Here, 10 crystals that contain silver are listed with their longitudinal speed of sound, Debye temperature, Young's modulus and mean nearest-neighbour distance. Each value was computed with GFN1-xTB in tblite.

| crystal | longitudinal speed of sound (km/s) | elastic Debye temperature (K) | Young's modulus (GPa) | mean nearest-neighbour distance (Å) |
|---|---|---|---|---|
| Cu3AgBr4 (Pm-3m) | 3.828 | 205.73 | 47.8 | 2.77 |
| CuAg3Br4 (Pm-3m) | 3.462 | 159.81 | 32.2 | 2.88 |
| Ag4Br3Cl (Pm-3m) | 3.349 | 147.17 | 27.2 | 2.90 |
| AgCl (rock salt) | 3.703 | 154.88 | 25.6 | 2.79 |
| Ag2BrCl (P4/mmm) | 3.409 | 144.56 | 25.0 | 2.85 |
| Ag4BrCl3 (Pm-3m) | 3.503 | 146.73 | 24.4 | 2.83 |
| AgBr (zinc blende) | 3.022 | 114.03 | 16.0 | 2.74 |
| Ag4BrCl3 (P-43m) | 3.248 | 121.67 | 15.5 | 2.64 |
| Ag4Br3Cl (P-43m) | 3.059 | 113.37 | 15.1 | 2.67 |
| LiAg3Cl4 (P-43m) | 3.340 | 132.00 | 14.7 | 2.40 |

The mean nearest-neighbour distance and the Young's modulus seem to rise together. There may be exceptions to this. Comparing Ag2BrCl and Cu3AgBr4 shows an exception. The mean nearest-neighbour distance is larger for Ag2BrCl (2.85 Å) than for Cu3AgBr4 (2.77 Å). The Young's modulus, however, is lower for Ag2BrCl (25.0 GPa) than for Cu3AgBr4 (47.8 GPa).